This table contains calculated Poisson's ratio, transverse speed of sound, elastic constant C11 and lattice parameter a for 11 crystals with the cubic perovskite structure. Method: optB88-vdW. Code: CP2K 2026.2.

\begin{tabular}{lrrrr}
\hline
crystal & Poisson's ratio & transverse speed of sound (km/s) & C11 (GPa) & a (Å) \\
\hline
CaTiO3 & 0.26 & 5.25 & 349 & 3.876 \\
SrTiO3 & 0.24 & 4.75 & 329 & 3.934 \\
HfPbO3 & 0.27 & 3.04 & 325 & 4.136 \\
PbZrO3 & 0.28 & 3.24 & 302 & 4.187 \\
BaTiO3 & 0.23 & 4.32 & 295 & 4.030 \\
PbTiO3 & 0.27 & 3.44 & 288 & 3.970 \\
CaSnO3 & 0.25 & 4.09 & 279 & 4.070 \\
MgSnO3 & 0.28 & 3.89 & 276 & 4.033 \\
SrSnO3 & 0.23 & 3.88 & 266 & 4.120 \\
SnPbO3 & 0.25 & 3.05 & 241 & 4.146 \\
BaSnO3 & 0.19 & 3.67 & 229 & 4.205 \\
\hline
\end{tabular}

The transverse speed of sound is highest for CaTiO3 and lowest for HfPbO3, at 5.25 km/s and 3.04 km/s respectively. Crystals with a larger lattice parameter a tend to have a lower transverse speed of sound. An exception is CaSnO3: its lattice parameter a is larger than that of PbTiO3 (4.070 Å against 3.970 Å), yet its transverse speed of sound is higher (4.09 km/s against 3.44 km/s). Within the table, the 4 crystals that contain lead show a mean transverse speed of sound of 3.19 km/s, compared with 4.26 km/s for those that do not.